Below are 9 lithium-doped crystals with their distance to the site's neighbours, substitution energy and change in volume per atom. Each value was calculated in SevenNet 0.13.0 with SevenNet-0.

```
crystal	crystal structure	defect	mean distance to neighbours (Å)	substitution energy (eV)	change in volume (%)
SnSe	rock salt	Li-doped, cell of 32 atoms	2.9280	-1.31	-1.99
InCuSe2	I-42d	Li-doped, cell of 40 atoms	2.4996	-0.57	-1.52
Ag	fcc	Li-doped, cell of 27 atoms	2.9189	-0.63	-0.72
Mg4ZnO5	R-3m	Li-doped, cell of 40 atoms	2.1815	2.00	-0.43
Mg2Ge	antifluorite	Li-doped, cell of 48 atoms	2.7894	-0.16	-0.31
ZnAl2O4	spinel	Li-doped, cell of 28 atoms	1.9768	0.42	-0.13
MgO	rock salt	Li-doped, cell of 32 atoms	2.1795	2.50	0.05
Cu3Ge	P6_3/mmc	Li-doped, cell of 24 atoms	2.6280	-0.56	0.16
SiGe	zinc blende	Li-doped, cell of 54 atoms	2.4669	0.81	0.51
```

In most cases, the substitution energy is higher where the change in volume per atom is larger. This is a tendency, not a rule. Compare Li-doped Cu3Ge and Li-doped Mg4ZnO5. Li-doped Cu3Ge has the larger change in volume per atom, 0.16 % against -0.43 %. But its substitution energy is lower, -0.56 eV against 2.00 eV. This also happens for Li-doped SiGe and Li-doped MgO. Li-doped SiGe has a larger change in volume per atom than Li-doped MgO (0.51 % vs. 0.05 %). Its substitution energy is still lower than that of Li-doped MgO (0.81 eV vs. 2.50 eV). 3 crystals in the table contain germanium. Their mean change in volume per atom is 0.12 %, against -0.79 % for the rest. Only neutral defects are included. The energies assume exchange of atoms with the pure elements.